The table lists mean nearest-neighbour distance, Poisson's ratio and shear modulus for 11 crystals of two elements. All values were calculated with PET-OMat-S+D3(BJ) in UPET.

```json
[
  {"crystal": "MgCl2", "structure": "R-3m", "mean nearest-neighbour distance (Å)": 2.5027, "Poisson's ratio": 0.25, "shear modulus (GPa)": 16},
  {"crystal": "Li2S", "structure": "antifluorite", "mean nearest-neighbour distance (Å)": 2.4075, "Poisson's ratio": 0.19, "shear modulus (GPa)": 36},
  {"crystal": "Mg3Sb2", "structure": "P-3m1", "mean nearest-neighbour distance (Å)": 2.8618, "Poisson's ratio": 0.32, "shear modulus (GPa)": 19},
  {"crystal": "MgCl2", "structure": "P-4m2", "mean nearest-neighbour distance (Å)": 2.3529, "Poisson's ratio": 0.29, "shear modulus (GPa)": 9},
  {"crystal": "BeTe2", "structure": "Pa-3", "mean nearest-neighbour distance (Å)": 2.6639, "Poisson's ratio": 0.26, "shear modulus (GPa)": 34},
  {"crystal": "Se2S", "structure": "C2", "mean nearest-neighbour distance (Å)": 2.2598, "Poisson's ratio": 0.28, "shear modulus (GPa)": 11},
  {"crystal": "ZnSe", "structure": "P4/nmm", "mean nearest-neighbour distance (Å)": 2.5202, "Poisson's ratio": 0.21, "shear modulus (GPa)": 21},
  {"crystal": "Cu2S", "structure": "antifluorite", "mean nearest-neighbour distance (Å)": 2.3683, "Poisson's ratio": 0.40, "shear modulus (GPa)": 27},
  {"crystal": "Sc2Se3", "structure": "R-3m", "mean nearest-neighbour distance (Å)": 2.6413, "Poisson's ratio": 0.25, "shear modulus (GPa)": 24},
  {"crystal": "CsF", "structure": "rock salt", "mean nearest-neighbour distance (Å)": 3.0244, "Poisson's ratio": 0.30, "shear modulus (GPa)": 11},
  {"crystal": "ZnO", "structure": "wurtzite", "mean nearest-neighbour distance (Å)": 1.9885, "Poisson's ratio": 0.36, "shear modulus (GPa)": 43}
]
```

CsF has the largest mean nearest-neighbour distance in the table, 3.0244 Å. ZnO has the smallest mean nearest-neighbour distance, 1.9885 Å. There is no clear link between Poisson's ratio and mean nearest-neighbour distance here.